Computed maximum shift of a host atom, outward shift of the neighbours and maximum gap near the Fermi level across point defects in crystals that contain cadmium

For 16 point defects in crystals that contain cadmium, the maximum shift of a host atom, outward shift of the neighbours and maximum gap near the Fermi level were calculated with PBEsol using VASP 6.6.1, and the results are given below.

| crystal | crystal structure | defect | max. shift of a host atom (Å) | mean outward shift of neighbours (Å) | max. gap near the Fermi level (eV) |
|---|---|---|---|---|---|
| MgCdTe2 | P-4m2 | Cd-on-Mg antisite, cell of 32 atoms | 0.0 | 0.024 | 1.34 |
| ZnCdTe2 | P3m1 | Zn vacancy, cell of 35 atoms | 0.4 | −0.148 | 0.86 |
| MgZnCdO3 | Cmc2_1 | Mg vacancy, cell of 23 atoms | 0.4 | 0.181 | 0.91 |
| Cd4SeS3 | P3m1 | S-on-Se antisite, cell of 32 atoms | 0.1 | −0.080 | 0.77 |
| Mg5ZnCdSe7 | Imm2 | Se vacancy (site 2 of 7), cell of 27 atoms | 1.1 | −0.271 | 0.81 |
| CdS | P6_3mc | S vacancy (site 1 of 2), cell of 31 atoms | 0.7 | −0.328 | 1.24 |
| CdBiS2Br | C2/m | Bi vacancy, cell of 29 atoms | 0.7 | 0.050 | 1.38 |
| ZnCd3S4 | P3m1 | Cd-on-Zn antisite, cell of 32 atoms | 0.2 | 0.139 | 1.17 |
| Cd4SiGeO8 | P2/m | Si-on-Cd antisite (site 1 of 2), cell of 28 atoms | 0.5 | −0.216 | 0.59 |
| Cd3HgTe3S | P3m1 | Cd vacancy (next to 3 S and 1 Te), cell of 31 atoms | 0.4 | −0.039 | 0.37 |
| Zn2CdHgS4 | R3m | S-on-Hg antisite, cell of 32 atoms | 0.7 | −0.079 | 0.58 |
| Mg2ZnCdO4 | R-3m | Mg-on-Cd antisite, cell of 32 atoms | 0.1 | −0.119 | 1.99 |
| Cd2SeS | P3m1 | Cd vacancy (next to 1 S and 3 Se), cell of 35 atoms | 0.3 | −0.249 | 0.82 |
| In2CdO4 | Imma | In vacancy (6-fold site), cell of 27 atoms | 0.2 | 0.212 | 0.37 |
| Cd2MoSiO7 | Cm | O vacancy (site 5 of 5), cell of 32 atoms | 0.4 | −0.059 | 1.09 |
| MgZnCd2O4 | Pm | Mg vacancy, cell of 31 atoms | 0.3 | 0.235 | 0.66 |

The maximum shift of a host atom does not follow the maximum gap near the Fermi level in any clear way here. In maximum gap near the Fermi level, the Se vacancy in Mg5ZnCdSe7 and the Cd vacancy in Cd2SeS are close, at 0.81 eV and 0.82 eV, yet in maximum shift of a host atom they are well apart, at 1.1 Å and 0.3 Å.